## Crystals of space group P3m1 and their calculated minimum direct gaps

We calculated the minimum direct gaps of 11 crystals of space group P3m1 with G0W0@r2SCAN, using VASP 6.6.1, and the results are collected in the following table. Prior to these calculations, the geometries were relaxed with HSE06. Unlike the other columns, the mean atomic mass is determined by the formula alone and is not a result of the calculations.

```
crystal    mean atomic mass (u)  minimum direct gap (eV)
MgS                        28.2                     5.31
GaBN2                      27.1                     5.02
ZnS                        48.7                     3.43
ScBN2                      20.9                     3.23
GaAlP2                     39.7                     2.60
CdS                        72.2                     2.01
GaAlAs2                    61.6                     1.82
GaAlSb2                    85.1                     1.04
AlBAs2                     46.9                     0.87
AlInSbAs                   84.6                     0.72
MgSnPbSe3                  97.9                     0.59
```

Of all entries, MgS shows the largest minimum direct gap, 5.31 eV, and MgSnPbSe3 the smallest, 0.59 eV. For most of the crystals, a higher mean atomic mass goes together with a smaller minimum direct gap.

Not all crystals follow this pattern. The mean atomic mass is higher for CdS (72.2 u) than for AlBAs2 (46.9 u), whereas the minimum direct gap of CdS (2.01 eV) is larger than that of AlBAs2 (0.87 eV). Replacing one element by the next member of its group lowers the minimum direct gap each time: GaAlP2 2.60 eV, GaAlAs2 1.82 eV, GaAlSb2 1.04 eV. For the 5 crystals that contain aluminium, the mean minimum direct gap amounts to 1.41 eV. The remaining crystals average 3.26 eV.